# Data for crystals that contain sulfur: band gaps

I used the unnamed code with HSE06 to calculate the band gaps of 15 crystals that contain sulfur. The table collects the results. Before the calculations, the crystal structures had been relaxed with PBE. Unlike the other columns, the mean atomic mass comes from the formula, not from the calculations.

| crystal | structure | band gap (eV) | mean atomic mass (u) |
|---|---|---|---|
| Cr3S4 | C2/m | 0.0 | 40.6 |
| ZnS | R3m | 3.3 | 48.7 |
| Zr2HfTiS8 | P-4m2 | 1.2 | 55.4 |
| BaVS3 | P6_3/mmc | 0.0 | 56.9 |
| SrLi2Ta2S7 | I4/mmm | 0.0 | 57.3 |
| Zn2TeS | P-4m2 | 1.8 | 72.6 |
| Sn4Se3S5 | R3m | 1.3 | 72.7 |
| RbKLu2S4 | C2/m | 3.3 | 75.3 |
| GeAs2Te2S2 | I-4m2 | 0.0 | 77.4 |
| Cd3SeS2 | P3m1 | 1.5 | 80.1 |
| ZnHg2S3 | Imm2 | 1.1 | 93.8 |
| CuHgTeS | P-4m2 | 0.0 | 105.9 |
| NaHg2SI | P4/mmm | 0.0 | 116.6 |
| HgPbS2 | I4/mcm | 0.6 | 118.0 |
| Pb6Te2SeS3 | C2/m | 1.0 | 139.5 |

There is no clear tendency linking the band gap with the mean atomic mass among these crystals. The 3 crystals that contain zinc have a mean band gap of 2.1 eV, the others one of 0.7 eV.